Below you find the minimum direct gaps for 7 crystals that contain zinc. The numbers are calculated values. We used PW91 in FLEUR. The structures used here come from an earlier relaxation with PBE. No calculation is behind the mean atomic mass. You can read it off the formula.

| crystal | structure | mean atomic mass (u) | minimum direct gap (eV) |
|---|---|---|---|
| KZnF3 | cubic perovskite | 32.3 | 5.215 |
| ZnO | rock salt | 40.7 | 1.956 |
| RbZnF3 | cubic perovskite | 41.6 | 4.850 |
| ZnS | wurtzite | 48.7 | 2.044 |
| ZnS | NiAs type | 48.7 | 1.492 |
| Zn3CdS4 | P3m1 | 54.6 | 1.462 |
| ZnHg2Se3 | C2 | 117.2 | 1.027 |

- The largest minimum direct gap belongs to KZnF3 (5.215 eV). The smallest minimum direct gap belongs to ZnHg2Se3 (1.027 eV).
- Compare the minimum direct gap with the mean atomic mass. On the whole, a larger minimum direct gap comes with a lower mean atomic mass.
- The tendency does not always hold. For RbZnF3 the minimum direct gap is 4.850 eV, for ZnO it is 1.956 eV. The mean atomic mass of RbZnF3 is 41.6 u, which is higher than the 40.7 u of ZnO.
- Among the crystals that contain sulfur, 3 in all, the mean minimum direct gap is 1.666 eV. Among the others it is 3.262 eV.